## Computed Fermi velocity and density of states near the Fermi level for crystals of three elements

For this numerical experiment the Fermi velocity and density of states near the Fermi level of 13 crystals of three elements were calculated with PBE, using FLEUR, and the results are collected in the following table. The structures used here were not relaxed in the present calculations but had previously been relaxed with PBEsol. The mean atomic mass in the table is not a result of the calculations but follows directly from the chemical formula.

\begin{tabular}{lrrrr}
\hline
crystal & structure & mean Fermi velocity (×10⁵ m/s) & mean atomic mass (u) & DOS within 0.2 eV of the Fermi level (states/eV per atom) \\
\hline
TaVIr2 & P4/mmm & 4.314 & 154.1 & 0.87 \\
Dy2NiIr & Heusler & 0.575 & 144.0 & 6.71 \\
PtTeSe & P3m1 & 5.357 & 133.9 & 0.32 \\
CoNiPt2 & P2/m & 3.052 & 126.9 & 1.21 \\
HgRu2Si & P4/mmm & 3.178 & 107.7 & 1.06 \\
TmInFe2 & Heusler & 1.519 & 98.9 & 2.22 \\
NiAgRu2 & P4/mmm & 3.184 & 92.2 & 1.29 \\
MgZn2Hg & Heusler & 13.355 & 88.9 & 0.32 \\
AlCo2W & P4/mmm & 3.927 & 82.2 & 0.45 \\
TiWC & P3m1 & 2.243 & 81.2 & 0.33 \\
Li2GaPt & F-43m & 8.721 & 69.7 & 0.33 \\
Al2RhRu & Heusler & 8.070 & 64.5 & 0.28 \\
TiNbSi2 & Immm & 5.262 & 49.2 & 0.48 \\
\hline
\end{tabular}

The density of states near the Fermi level of Dy2NiIr, 6.71 states/eV per atom, is the highest in the set, whereas that of Al2RhRu, 0.28 states/eV per atom, is the lowest. On the whole, the density of states near the Fermi level is lower where the Fermi velocity is higher, even if not every pair of crystals follows this pattern.

One pair that departs from this trend is TaVIr2 and TiWC. Although the Fermi velocity of TaVIr2 is higher (4.314 ×10⁵ m/s compared with 2.243 ×10⁵ m/s), its density of states near the Fermi level of 0.87 states/eV per atom is higher than the 0.33 states/eV per atom found for TiWC. Splitting the table into the 3 crystals that contain nickel and the rest, we obtain mean density of states near the Fermi level values of 3.07 states/eV per atom and 0.67 states/eV per atom, respectively.